Table of substitution energy, density of states near the Fermi level, change in volume per atom and distance to the site's neighbours for point defects in crystals that contain selenium

rVV10 calculations in the unnamed plane-wave code supply the substitution energy, density of states near the Fermi level, change in volume per atom and distance to the site's neighbours for the 14 point defects in crystals that contain selenium of this table.

```
crystal        crystal structure                      defect  substitution energy (eV)  DOS within 0.4 eV of the Fermi level (states/eV per atom)  change in volume (%)  mean distance to neighbours (Å)
NbWSe3S                     Pmm2   V-doped, cell of 24 atoms                      0.74                                                       0.45                 -1.21                             2.47
Pt5Te2Se8                   C2/m   S-doped, cell of 30 atoms                     -0.12                                                       0.34                 -0.54                             2.48
VWTe2Se2                   P-6m2  As-doped, cell of 24 atoms                      0.52                                                       0.42                 -1.70                             2.49
Zr2HfTe2Se2S2                 C2  Ti-doped, cell of 27 atoms                      0.82                                                       0.23                 -1.46                             2.65
Hf2TeSeS2                   P3m1  Cl-doped, cell of 24 atoms                     -1.42                                                       0.30                 -1.67                             2.68
HfPtTe2Se2                  P3m1  Sb-doped, cell of 24 atoms                      0.28                                                       0.33                 -0.97                             2.69
TiSe2                  CdI2 type  Au-doped, cell of 27 atoms                      4.13                                                       0.45                  0.39                             2.70
Hf5Te3Se7                   P3m1  Nb-doped, cell of 45 atoms                      1.61                                                       0.29                 -0.99                             2.77
Sb8Se3                      R-3m   S-doped, cell of 33 atoms                     -0.09                                                       0.18                 -0.56                             2.77
W2Mo2Te7Se                    Pm  Sb-doped, cell of 24 atoms                      0.74                                                       0.36                 -1.27                             2.79
VSe2                   CdI2 type   I-doped, cell of 27 atoms                     -0.21                                                       0.69                  2.30                             2.82
TaSe2                        R3m  Sb-doped, cell of 24 atoms                      2.02                                                       0.61                  0.93                             2.86
TaPt3Se4S4                  P3m1  Te-doped, cell of 36 atoms                      1.15                                                       0.27                  1.45                             2.90
Sn2TeSeS2                     Cm  Br-doped, cell of 24 atoms                     -0.64                                                       0.33                  2.19                             3.01
```

Br-doped Sn2TeSeS2 has the largest distance to the site's neighbours in the table (3.01 Å). The smallest belongs to V-doped NbWSe3S (2.47 Å). In most cases, a crystal with a larger distance to the site's neighbours also has a larger change in volume per atom. Compared with S-doped Pt5Te2Se8, Sb-doped W2Mo2Te7Se has the larger distance to the site's neighbours (2.79 Å against 2.48 Å) and still the smaller change in volume per atom (-1.27 % against -0.54 %). Cl-doped Hf2TeSeS2 and V-doped NbWSe3S form a further exception: Cl-doped Hf2TeSeS2 has the larger distance to the site's neighbours (2.68 Å against 2.47 Å), yet its change in volume per atom is smaller than that of V-doped NbWSe3S (-1.67 % against -1.21 %). For the 3 crystals that contain tungsten, the mean distance to the site's neighbours comes to 2.58 Å. For the others it comes to 2.76 Å. The distance to the site's neighbours hardly separates Cl-doped Hf2TeSeS2 from Au-doped TiSe2 (2.68 Å against 2.70 Å), while the change in volume per atom does (-1.67 % against 0.39 %). Each defect is neutral, and its energy is for atoms exchanged with the pure elements.